# Calculated minimum direct gap and ionisation energy for films that contain tin

Listed are 7 films that contain tin. For each, minimum direct gap and ionisation energy were calculated with optB86b-vdW, using VASP. Before the property calculations, each structure was relaxed with PBEsol.

```
crystal         crystal structure             film  minimum direct gap (eV)  ionisation energy (eV)
SnGeSiC(11-20)                R3m            3.7 Å                      1.0                   5.024
SiGeSn2(11-20)                R3m  8.6 Å, H-capped                      1.2                   4.687
SiGeSn(11-20)                P3m1  8.3 Å, H-capped                      1.2                   4.670
Sn2SeS(11-20)                R-3m            8.3 Å                      0.8                   4.681
Mg2SnS3(010)                 Immm           11.0 Å                      2.0                   4.601
Si2Ge3Sn(100)               I-4m2  6.1 Å, H-capped                      1.0                   4.593
GeSnTe2(010)                   Cm            8.6 Å                      0.6                   4.596
```

Ionisation energy ranges from 4.593 eV for Si2Ge3Sn(100) to 5.024 eV for SnGeSiC(11-20). Ionisation energy and minimum direct gap show no clear relation in this table. Ionisation energy is almost equal for Mg2SnS3(010) (4.601 eV) and GeSnTe2(010) (4.596 eV), whereas minimum direct gap is 2.0 eV and 0.6 eV respectively.